**Selected crystals of three elements: calculated shear modulus, Debye temperature and density**

Values of shear modulus, Debye temperature and density are given for 17 crystals of three elements. They were obtained from PET-OMat-S calculations run in UPET.

| crystal | structure | shear modulus (GPa) | elastic Debye temperature (K) | density (g/cm³) |
|---|---|---|---|---|
| Mn4SbAs3 | P-6m2 | 35 | 290.5 | 6.8 |
| Ge2SnN4 | Pm | 56 | 441.0 | 5.4 |
| Pt3Ru3W2 | P-6m2 | 138 | 378.5 | 17.6 |
| TiAgIr2 | P4/mmm | 104 | 355.9 | 14.8 |
| NiCu2Ag | I4/mmm | 42 | 301.1 | 9.4 |
| Mg4HgTe5 | I-4 | 10 | 156.1 | 4.4 |
| Fe3CoPd3 | Cm | 46 | 307.9 | 9.6 |
| LaPt2Si | R-3m | 32 | 205.2 | 11.2 |
| Al8Si5B | R-3m | 11 | 274.7 | 2.2 |
| ZnTl2Cl4 | P2_1 | 4 | 93.4 | 4.5 |
| Ga2InSb3 | P3m1 | 22 | 210.9 | 5.3 |
| CoNiCu | C2/m | 77 | 435.5 | 9.0 |
| CdHg4S5 | P3m1 | 16 | 174.1 | 6.7 |
| Hf2SiN3 | C2/m | 145 | 542.4 | 11.2 |
| ScNbGe2 | Amm2 | 36 | 300.2 | 6.5 |
| Nb2AlN | P6_3/mmc | 79 | 476.1 | 6.6 |
| Co4NiSi10 | C2/m | 63 | 510.0 | 5.0 |

The density ranges from 2.2 g/cm³ for Al8Si5B to 17.6 g/cm³ for Pt3Ru3W2. Crystals with a higher shear modulus tend to have a higher density. A deviation: Nb2AlN has shear modulus 79 GPa and density 6.6 g/cm³, while LaPt2Si has shear modulus 32 GPa and density 11.2 g/cm³. Although the shear modulus of Nb2AlN is higher, its density is lower.